We now look at 10 point defects in crystals that contain oxygen. Their maximum atomic spin moment and maximum gap near the Fermi level, as given below, come from PBEsol calculations carried out in GPAW.

```
crystal    crystal structure                                      defect  max. spin moment of an atom (μB)  max. gap near the Fermi level (eV)
MgSiO3                  C2/m                                      25% Al                               0.3                                4.50
HfO2                  Pca2_1                  Mg-doped, cell of 24 atoms                               0.3                                4.16
Zr3HfO8                I-42m                  Nb-doped, cell of 48 atoms                               0.7                                3.41
CO2                     Ima2                                     4.17% P                               0.3                                3.04
Hf2SiGeO8                I-4                  Nb-doped, cell of 24 atoms                               0.7                                3.02
MgZnO2                  P3m1  Zn vacancy (site 1 of 3), cell of 35 atoms                               0.2                                1.37
Fe2S3O12                 R-3                  Al-doped, cell of 34 atoms                               4.0                                1.00
Al2CoO4               spinel                Co vacancy, cell of 27 atoms                               2.8                                0.61
Mn3Zn2O8              P6_3mc                  Al-doped, cell of 26 atoms                               2.6                                0.49
MnNiO3                   R-3                 O vacancy, cell of 39 atoms                               3.0                                0.28
```

There is a general tendency for the maximum atomic spin moment to be smaller in crystals whose maximum gap near the Fermi level is larger. An exception appears with Nb-doped Zr3HfO8 and the Zn vacancy in MgZnO2. The maximum atomic spin moment of Nb-doped Zr3HfO8 is larger (0.7 μB, against 0.2 μB for the Zn vacancy in MgZnO2), even though Nb-doped Zr3HfO8 has the larger maximum gap near the Fermi level (3.41 eV, against 1.37 eV). Among these crystals, MgSiO3 with 25% Al has the largest maximum gap near the Fermi level, at 4.50 eV, and the O vacancy in MnNiO3 the smallest maximum gap near the Fermi level, at 0.28 eV.